Calculated formation energy and volume per atom of crystals of space group Pmmm that contain sulfur

For this screening we calculated the formation energy and volume per atom of 15 crystals of space group Pmmm that contain sulfur using r2SCAN as implemented in VASP, and the results are collected in the table. Unlike the other columns, the mean atomic mass is taken straight from the formula.

| crystal | mean atomic mass (u) | formation energy (eV/atom) | volume per atom (Å³) |
|---|---|---|---|
| Pb4TeSeS2 | 137.4 | −0.5846 | 29.561 |
| Pb8Se5S3 | 134.3 | −0.6689 | 28.462 |
| Sn4TeSe2S | 99.1 | −0.3466 | 27.555 |
| Pb4SeS3 | 125.5 | −0.6716 | 27.363 |
| PbSnS2 | 97.5 | −0.5310 | 25.626 |
| Sn4SeS3 | 81.2 | −0.3921 | 25.218 |
| Cd4TeSe2S | 95.9 | −0.5750 | 23.647 |
| CdSnS2 | 73.8 | −0.5377 | 22.458 |
| Ge4TeSeS2 | 70.2 | −0.0469 | 22.141 |
| Cd2Ge2TeS3 | 74.2 | −0.2981 | 22.043 |
| SiGeSn2S8 | 49.6 | −0.2038 | 21.356 |
| MgSnS2 | 51.8 | −0.9612 | 21.292 |
| ZnSnS2 | 62.1 | −0.4657 | 20.330 |
| Ge4SeS3 | 58.2 | −0.1374 | 20.217 |
| ZrHf3S8 | 73.6 | −1.4585 | 19.957 |

The volume per atom spans from 19.957 Å³ for ZrHf3S8 up to 29.561 Å³ for Pb4TeSeS2. Sorting the table by mean atomic mass shows that the volume per atom mostly increases along with it, in the sense that a higher mean atomic mass tends to go with a larger volume per atom. Compare ZrHf3S8 with SiGeSn2S8: the mean atomic mass is higher for ZrHf3S8 (73.6 u against 49.6 u), while the volume per atom is smaller (19.957 Å³ against 21.356 Å³). Not every crystal here is known to be makeable. Calculations of this kind can't settle that, and some exist only on paper.